Calculated mean nearest-neighbour distance and density of crystals of space group P4/mmm

Using GPAW 26.7.0 and PBEsol, we obtained the mean nearest-neighbour distance and density of 6 crystals of space group P4/mmm, listed in the table that follows. The mean atomic mass is not produced by the calculations but is fixed by the formula.

| crystal | mean atomic mass (u) | mean nearest-neighbour distance (Å) | density (g/cm³) |
|---|---|---|---|
| Fe3Pt | 91 | 2.493 | 12.0 |
| Fe4Co3Ni | 57 | 2.431 | 8.6 |
| BaNb2SnO6 | 54 | 2.183 | 6.7 |
| Mn3Al6CoCu2 | 43 | 2.529 | 5.7 |
| Na2BrF | 36 | 2.720 | 2.9 |
| MgAl | 26 | 2.974 | 2.3 |

Crystals with a larger mean nearest-neighbour distance mostly show a lower mean atomic mass, although not every pair need follow this. Fe3Pt and BaNb2SnO6 run against this pattern. Fe3Pt has the larger mean nearest-neighbour distance (2.493 Å vs. 2.183 Å), and still its mean atomic mass, 91 u, is higher than the 54 u found for BaNb2SnO6. The mean nearest-neighbour distance is largest for MgAl (2.974 Å) and smallest for BaNb2SnO6 (2.183 Å).